Results: shear modulus and volume per atom for crystals that contain germanium

I ran PBE calculations in the unnamed code for 9 crystals that contain germanium and collected their shear modulus and volume per atom in the table below.

\begin{tabular}{lrrr}
\hline
crystal & structure & shear modulus (GPa) & volume per atom (Å³) \\
\hline
GeSnO4 & I4\_1/a & 42.26 & 10.8 \\
CoIrGe2 & P2\_1 & 44.53 & 14.1 \\
GeO2 & P3\_221 & 25.74 & 14.4 \\
NiPd2IrGe2 & P2\_1/m & 41.79 & 14.9 \\
GePbC2 & P3m1 & 85.74 & 15.4 \\
Ti4SiGe & P-6m2 & 78.47 & 15.5 \\
Si2Ge3Sn & Cm & 43.70 & 24.4 \\
Si2GeSn & Pmm2 & 43.12 & 24.7 \\
Cs2RbGe3I9 & P-3m1 & 10.37 & 42.9 \\
\hline
\end{tabular}

In this set, knowing the volume per atom of a crystal tells me little about its shear modulus. I get the highest shear modulus for GePbC2, at 85.74 GPa, and the lowest shear modulus for Cs2RbGe3I9, at 10.37 GPa.